## Minimum direct gap, ionisation energy and electron affinity of films with (110) faces that contain selenium

Below you'll find the minimum direct gap, ionisation energy and electron affinity of 8 films with (110) faces that contain selenium. Everything was calculated in VASP at the HSE06 level. The structures themselves were relaxed beforehand with PBEsol.

```
crystal       crystal structure                   film  minimum direct gap (eV)  ionisation energy (eV)  electron affinity (eV)
GaAgSe2(110)              I-42d                  4.2 Å                     3.33                     6.6                   3.439
ZnSe(110)           zinc blende                  6.0 Å                     3.06                     6.3                   3.386
Hg2SeS(110)                   –  9 Å, S at the surface                     1.31                     6.0                   4.684
InCuSe2(110)              I-42d                  6.1 Å                     1.86                     5.8                   4.330
HgSe(110)           zinc blende                 13.1 Å                     0.90                     5.7                   4.817
Hg2TeSe(110)             Pmc2_1                  7.7 Å                     1.28                     5.5                   4.235
TlCuSe2(110)              I-42d                  8.3 Å                     0.76                     5.4                   4.642
Pb2SeS(110)                P4mm                 18.4 Å                     1.38                     4.7                   3.305
```

In most cases, a crystal with a higher ionisation energy also has a larger minimum direct gap. HgSe(110) and Pb2SeS(110) don't follow the trend. The ionisation energy of HgSe(110) is 5.7 eV, that of Pb2SeS(110) 4.7 eV, yet HgSe(110) has the smaller minimum direct gap: 0.90 eV against 1.38 eV.